**Calculated formation energy, lattice parameter a and refractive index at 193 nm of crystals of space group Im-3m**

Table 1 lists the formation energy, lattice parameter a and refractive index at 193 nm of 6 crystals of space group Im-3m, calculated at the r2SCAN level with VASP. The column of mean atomic masses follows from the composition alone and required no calculation.

| crystal | mean atomic mass (u) | formation energy (eV/atom) | a (Å) | refractive index at 193 nm |
|---|---|---|---|---|
| Ca12SiSn3O4 | 46.5 | -1.7689 | 9.59 | 1.0 |
| Ca12Si3SnO4 | 37.4 | -1.6820 | 9.48 | 1.2 |
| Ti3NbAl12 | 35.0 | -0.3908 | 7.92 | 1.4 |
| Hf3NbAl12 | 59.5 | -0.3780 | 8.07 | 1.2 |
| Ta3NbAl12 | 60.0 | -0.2274 | 7.94 | 1.7 |
| Ta7Ag | 171.8 | 0.1483 | 6.58 | 1.3 |

With few exceptions, the lattice parameter a is smaller where the refractive index at 193 nm is higher. Exceptions do occur. Ta3NbAl12 has a higher refractive index at 193 nm than Ta7Ag (1.7 against 1.3), yet its lattice parameter a is larger (7.94 Å against 6.58 Å). For the 3 entries that contain niobium, the mean refractive index at 193 nm is 1.4, against 1.2 for the others.